### Record of work function and density of states near the Fermi level for films with (110) faces

Runs in CP2K 2026.2 with optB88-vdW gave the work function and density of states near the Fermi level of the 7 films with (110) faces listed in the table. Before these runs, the structures had been relaxed using PBEsol.

```
crystal       crystal structure                    film  work function (eV)  DOS within 0.2 eV of the Fermi level (states/eV per atom)
Pd(110)                     fcc                   4.1 Å                 5.0                                                       2.68
Ta(110)                     bcc                   4.6 Å                 5.0                                                       1.45
W3Mo4(110)                 C2/m                   4.3 Å                 4.6                                                       1.10
PdSe2(110)                 Pa-3                   6.7 Å                 5.2                                                       0.58
TaTe3Se(110)                  –  9 Å, Se at the surface                 4.3                                                       0.44
TaNbC2(110)              P4/mmm                   8.9 Å                 3.8                                                       0.42
NaAuPb(110)                Fmmm                   7.3 Å                 3.6                                                       0.41
```

In most cases, a crystal with a larger work function also showed a higher density of states near the Fermi level. PdSe2(110) and Pd(110) were one exception. Although PdSe2(110) had the larger work function (5.2 eV, against 5.0 eV for Pd(110)), its density of states near the Fermi level of 0.58 states/eV per atom was lower than the 2.68 states/eV per atom of Pd(110). Pd(110) came out with the highest density of states near the Fermi level (2.68 states/eV per atom), while NaAuPb(110) had the lowest density of states near the Fermi level (0.41 states/eV per atom).